**Crystals that contain yttrium: formation energy, density and volume per atom**

The formation energy, density and volume per atom given here for 15 crystals that contain yttrium come from SevenNet-l3i5 calculations in SevenNet. Mean atomic mass is derived from composition and is not a calculated result.

| crystal | structure | formation energy (eV/atom) | density (g/cm³) | volume per atom (Å³) | mean atomic mass (u) |
|---|---|---|---|---|---|
| YAl6InO12 | P1 | -2.8118 | 4.2 | 11.119 | 27.9 |
| YInSi2O7 | C2 | -2.7286 | 4.4 | 12.864 | 33.8 |
| YSc2N3 | P2/m | -1.8159 | 4.8 | 12.696 | 36.8 |
| Y2O3 | Ia-3 | -3.5567 | 4.9 | 15.328 | 45.2 |
| YOF | P4/nmm | -3.8628 | 5.0 | 13.816 | 41.3 |
| LuYSi2O7 | C2 | -3.2511 | 5.0 | 13.040 | 39.3 |
| Y3GaCu4O8 | C2/m | -2.0617 | 5.1 | 14.576 | 44.9 |
| LaYScAlO6 | I-4 | -3.3433 | 5.5 | 11.871 | 39.6 |
| LaY2TiO6 | P3m1 | -3.1728 | 5.7 | 13.513 | 46.1 |
| Y3Sb2As | Immm | -1.2631 | 5.7 | 28.328 | 97.5 |
| BaSrYTaO6 | F-43m | -3.1345 | 6.4 | 15.273 | 59.1 |
| YCd4SbO4 | P4/mmm | -1.2321 | 6.4 | 18.655 | 72.4 |
| YBiTeSe | R3m | -0.7960 | 6.9 | 30.449 | 126.1 |
| YNi5 | P6/mmm | -0.3420 | 7.8 | 13.580 | 63.7 |
| YRh5 | P6/mmm | -0.3054 | 9.7 | 17.246 | 100.6 |

The volume per atom ranges from 11.119 Å³ for YAl6InO12 to 30.449 Å³ for YBiTeSe. The volume per atom mostly follows the mean atomic mass, being larger in crystals whose mean atomic mass is higher. Against this, YNi5 has a higher mean atomic mass than Y2O3 (63.7 u against 45.2 u) but a smaller volume per atom (13.580 Å³ against 15.328 Å³). Of the crystals, 10 contain oxygen. Their mean volume per atom is 14.005 Å³, against 20.460 Å³ for the rest.